**Volume per atom and band gap for crystals of space group P-43m that contain sulfur: calculated values**

We computed volume per atom and band gap with rev-vdW-DF2 in CP2K 2026.2 for 6 crystals of space group P-43m that contain sulfur, and the table gives the results. The mean atomic mass in the table is not a calculated result: it follows directly from the chemical formula.

| crystal | volume per atom (Å³) | mean atomic mass (u) | band gap (eV) |
|---|---|---|---|
| Hg4Se3S | 29.68 | 133.92 | 0.0 |
| Cd4Se3S | 28.69 | 89.83 | 0.5 |
| Zn4Se3S | 22.57 | 66.31 | 1.2 |
| Zn3CdS4 | 21.41 | 54.60 | 1.5 |
| Zn4SeS3 | 20.84 | 54.58 | 1.6 |
| Mg4Se3S | 26.26 | 45.77 | 2.4 |

The largest volume per atom in the table belongs to Hg4Se3S (29.68 Å³), the smallest to Zn4SeS3 (20.84 Å³). There is a clear tendency in the table for a larger band gap to come with a smaller volume per atom. The tendency does not hold for Mg4Se3S and Zn3CdS4. The band gap is 2.4 eV for Mg4Se3S and 1.5 eV for Zn3CdS4, while the volume per atom is 26.26 Å³ and 21.41 Å³ respectively, so the volume per atom of Mg4Se3S is larger. Taking the 3 crystals that contain zinc on their own gives a mean volume per atom of 21.61 Å³, against 28.21 Å³ for the others.